Films with (0001) faces, calculated minimum direct gap, ionisation energy and mean nearest-neighbour distance

Listed: minimum direct gap, ionisation energy and mean nearest-neighbour distance of 12 films with (0001) faces. All values were calculated with PBE in VASP.

```
crystal         crystal structure                     film  minimum direct gap (eV)  ionisation energy (eV)  mean nearest-neighbour distance (Å)
K3P(0001)                P6_3/mmc                   15.2 Å                      0.3                     2.1                                 3.35
Na3Sb(0001)              P6_3/mmc                    4.8 Å                      0.6                     2.8                                 3.07
LaCl3(0001)                P6_3/m                    8.8 Å                      3.7                     7.2                                 2.81
Li3Sb(0001)              P6_3/mmc                    8.3 Å                      1.5                     3.1                                 2.66
HfC(0001)                P6_3/mmc                    9.3 Å                      0.5                     3.9                                 2.22
MgSnO3(0001)                  R-3                   14.3 Å                      2.8                     6.1                                 2.03
Al5Ga2N7(0001)                  –  15 Å, Ga at the surface                      2.4                     4.7                                 1.91
TiZnO3(0001)                  R-3                    4.7 Å                      3.1                     6.0                                 1.90
Ge3N4(0001)                     –    8 Å, N at the surface                      0.7                     5.9                                 1.81
Si5Se2O8(0001)                  –   9 Å, Se at the surface                      2.4                     6.4                                 1.69
Si5S2O8(0001)                   –    9 Å, S at the surface                      2.9                     7.1                                 1.67
SiO2(0001)                 P3_121                    7.3 Å                      3.5                     8.4                                 1.59
```

As a rule, the minimum direct gap rises with the ionisation energy in this table. Si5Se2O8(0001) and TiZnO3(0001) run against this. Si5Se2O8(0001) has the higher ionisation energy (6.4 eV against 6.0 eV), but its minimum direct gap, 2.4 eV, is smaller than the 3.1 eV of TiZnO3(0001). Of all entries, the minimum direct gap is largest for LaCl3(0001), at 3.7 eV, and smallest for K3P(0001), at 0.3 eV.